Density and volume per atom of crystals with the hcp structure

The table lists the density and volume per atom of 12 crystals with the hcp structure, calculated with PBE in VASP.

```json
[
  {"crystal": "S", "density (g/cm³)": 3.1, "volume per atom (Å³)": 17.1},
  {"crystal": "V", "density (g/cm³)": 6.1, "volume per atom (Å³)": 13.9},
  {"crystal": "Eu", "density (g/cm³)": 6.2, "volume per atom (Å³)": 41.0},
  {"crystal": "Nd", "density (g/cm³)": 7.0, "volume per atom (Å³)": 34.4},
  {"crystal": "Yb", "density (g/cm³)": 7.0, "volume per atom (Å³)": 41.0},
  {"crystal": "Cr", "density (g/cm³)": 7.3, "volume per atom (Å³)": 11.9},
  {"crystal": "Nb", "density (g/cm³)": 8.2, "volume per atom (Å³)": 18.7},
  {"crystal": "Lu", "density (g/cm³)": 10.0, "volume per atom (Å³)": 29.1},
  {"crystal": "Pb", "density (g/cm³)": 10.8, "volume per atom (Å³)": 31.8},
  {"crystal": "Rh", "density (g/cm³)": 12.1, "volume per atom (Å³)": 14.1},
  {"crystal": "Ir", "density (g/cm³)": 21.9, "volume per atom (Å³)": 14.6},
  {"crystal": "Os", "density (g/cm³)": 22.1, "volume per atom (Å³)": 14.3}
]
```

The table reveals no consistent connection between density and volume per atom. The density follows from the mean atomic mass in u divided by the volume per atom in Å³, multiplied by 1.6605 to convert to g/cm³.

PBE typically overestimates volumes slightly relative to measurement and correspondingly underestimates densities.